# Volume per atom and density of crystals that contain indium

This table gives calculated volume per atom and density for 11 crystals that contain indium. The calculations used rev-vdW-DF2 and were run in VASP. The mean atomic mass is set by the formula alone, not by the calculations.

\begin{tabular}{lrrrr}
\hline
crystal & structure & mean atomic mass (u) & volume per atom (Å³) & density (g/cm³) \\
\hline
Ga3InSbN3 & P3m1 & 61 & 16.0 & 6.337 \\
GaInP2 & P-4m2 & 62 & 23.2 & 4.416 \\
GaIn3As2P2 & P-4m2 & 78 & 26.1 & 4.974 \\
In3Se2S & Cm & 89 & 28.8 & 5.145 \\
In2CuAgSe4 & I-4 & 90 & 26.6 & 5.604 \\
InBiS2 & P3m1 & 97 & 36.7 & 4.388 \\
Al2In3Sb5 & I-4m2 & 101 & 33.3 & 5.030 \\
In2Bi2Te3S3 & Pm & 113 & 28.9 & 6.478 \\
In3Te4 & C2/m & 122 & 31.1 & 6.512 \\
In2Te3 & R-3m & 122 & 30.8 & 6.594 \\
InGeBi3Te7 & P3m1 & 142 & 32.7 & 7.234 \\
\hline
\end{tabular}

On the whole, the density and the mean atomic mass rise together, though not in every case. The tendency does not hold for Ga3InSbN3 and InBiS2. With 6.337 g/cm³, Ga3InSbN3 has a higher density than InBiS2 (4.388 g/cm³), while its mean atomic mass, 61 u, is lower than that of InBiS2 (97 u). InBiS2 is the less dense of the two although its atoms are heavier. The reason is that they take up more room, 36.7 Å³ per atom against 16.0 Å³ for Ga3InSbN3. The range of density runs from 4.388 g/cm³ for InBiS2 up to 7.234 g/cm³ for InGeBi3Te7.